# Volume per atom and density across a set of crystals of space group P4mm

For 11 crystals of space group P4mm, the table gives the volume per atom and density obtained from rVV10 calculations in the unnamed plane-wave code. From the formula alone follows the mean atomic mass, which is therefore not a calculated quantity.

```
crystal	mean atomic mass (u)	volume per atom (Å³)	density (g/cm³)
Ni11Ge2Te4	76.5	16.0	7.963
ZnCdO2	52.4	14.1	6.172
CdSnO2	65.8	17.9	6.093
GeSnTe2	111.6	31.9	5.818
Cu3Sn5O8	57.0	16.7	5.655
ZnSn3O4	60.7	18.1	5.566
GeSnO2	55.8	16.8	5.517
Cd3Sn5O8	66.2	20.3	5.421
GeSnSe2	87.3	27.4	5.299
GeSnS2	63.9	24.6	4.311
Ca2GeSnF8	35.3	14.4	4.060
```

Crystals with a higher mean atomic mass mostly have a larger volume per atom as well. The tendency does not hold for Ni11Ge2Te4 and ZnSn3O4. Of the two, Ni11Ge2Te4 has the higher mean atomic mass (76.5 u against 60.7 u), while its volume per atom is smaller: 16.0 Å³ against 18.1 Å³. Averaged over the 6 crystals that contain oxygen, the volume per atom comes to 17.3 Å³. For the others the mean is 22.9 Å³.